Computed values of band gaps for crystals that contain aluminium

The following table gives the calculated band gaps of 10 crystals that contain aluminium. The calculations were carried out with SCAN in GPAW 26.7.0. All calculations were performed on structures that had been relaxed with PBEsol beforehand. The mean atomic mass is included for comparison. It is obtained from the formula rather than from the calculations.

```
crystal    structure  band gap (eV)  mean atomic mass (u)
AlGa5N6           Cm          2.797                  38.3
AlN        rock salt          5.367                  20.5
Al5InAs6        Pmm2          1.534                  58.3
Al3As2P           Cc          1.771                  43.6
Nb3Al          Pm-3n          0.000                  76.4
AlIn2SbN2       P3m1          0.000                  67.7
AlRh2Ir       P4/mmm          0.000                 106.3
AlGaAsN         P3m1          0.000                  46.4
Al4GaP5         Imm2          1.912                  33.3
AlAgO2      P6_3/mmc          1.920                  41.7
```

The band gap and the mean atomic mass are broadly related in the opposite sense, a larger band gap usually going with a lower mean atomic mass. An exception is provided by AlGa5N6 and Al4GaP5. The band gap is larger for AlGa5N6, at 2.797 eV compared with 1.912 eV, yet the mean atomic mass of AlGa5N6 is higher, at 38.3 u compared with 33.3 u.